For 9 crystals of two elements, the table gives density of states near the Fermi level and net spin moment per atom. Everything in it was computed with PBEsol in SIESTA 5.4.2. The crystal structures were relaxed beforehand with a different method, PBE. The mean atomic mass column comes straight from the formula, not from the calculations.

```
crystal           DOS within 0.2 eV of the Fermi level (states/eV per atom)  net moment per atom (μB)  mean atomic mass (u)
VAu4 (I4/m)                                                             1.0                      0.42                 167.8
NiAu (R-3m)                                                             1.3                      0.23                 127.8
NiPt (P2)                                                               1.6                      0.52                 126.9
MnSb (NiAs type)                                                        0.9                      0.00                  88.3
Ni5Pt (Pmmm)                                                            1.7                      0.61                  81.4
Mn2Sb (P-62m)                                                           1.0                      1.82                  77.2
FeGe (P2_13)                                                            0.9                      0.54                  64.2
FeNi (P3m1)                                                             0.9                      1.62                  57.3
FeB (Pnma)                                                              0.8                      0.59                  33.3
```

Mn2Sb has the largest net spin moment per atom in the table (1.82 μB), and MnSb has the smallest net spin moment per atom (0.00 μB). Broadly, the crystals with a larger net spin moment per atom are the ones with a lower mean atomic mass, though there are exceptions. It doesn't hold for Mn2Sb and FeB. With 1.82 μB against 0.59 μB, Mn2Sb has the larger net spin moment per atom of the two, yet its mean atomic mass (77.2 u) is higher than that of FeB (33.3 u).